**Calculated mean nearest-neighbour distance and formation energy of crystals of space group I4/mmm that contain oxygen**

Using SevenNet-l3i5 in SevenNet, mean nearest-neighbour distance and formation energy were calculated for 17 crystals of space group I4/mmm that contain oxygen, and the table gives the results.

| crystal | mean nearest-neighbour distance (Å) | formation energy (eV/atom) |
|---|---|---|
| Ba2HfO4 | 2.2706 | -3.16 |
| Sr3Zr2O7 | 2.2220 | -3.12 |
| Lu2MgO4 | 2.0014 | -3.07 |
| SrLi2Ta2O7 | 2.0537 | -2.81 |
| Ta2O5 | 1.9223 | -2.72 |
| La2AuO4 | 2.2854 | -2.47 |
| Nb2O5 | 1.9345 | -2.43 |
| CaTa2Bi2O9 | 2.1157 | -2.35 |
| Ca2SnO4 | 2.0831 | -2.34 |
| Mg2ScPO2 | 2.1677 | -2.12 |
| Sr2RuO4 | 2.1355 | -2.08 |
| Ba5Se4O | 3.0723 | -2.06 |
| Sr2CuO4 | 2.1093 | -1.79 |
| Ca4Sb2O | 2.6916 | -1.63 |
| Cd2SiO4 | 1.9429 | -1.55 |
| LiCuO | 1.8969 | -1.20 |
| NaAgO | 2.1854 | -0.82 |

- The formation energy is highest for NaAgO (-0.82 eV/atom) and lowest for Ba2HfO4 (-3.16 eV/atom).
- Across the table, the formation energy and the mean nearest-neighbour distance vary without a clear connection.
- Sr2RuO4 and Ba5Se4O have nearly the same formation energy, -2.08 eV/atom and -2.06 eV/atom, yet clearly different values of mean nearest-neighbour distance: 2.1355 Å and 3.0723 Å.

Calculations of this kind do not show whether all of these crystals can be made, and some of them exist only on paper.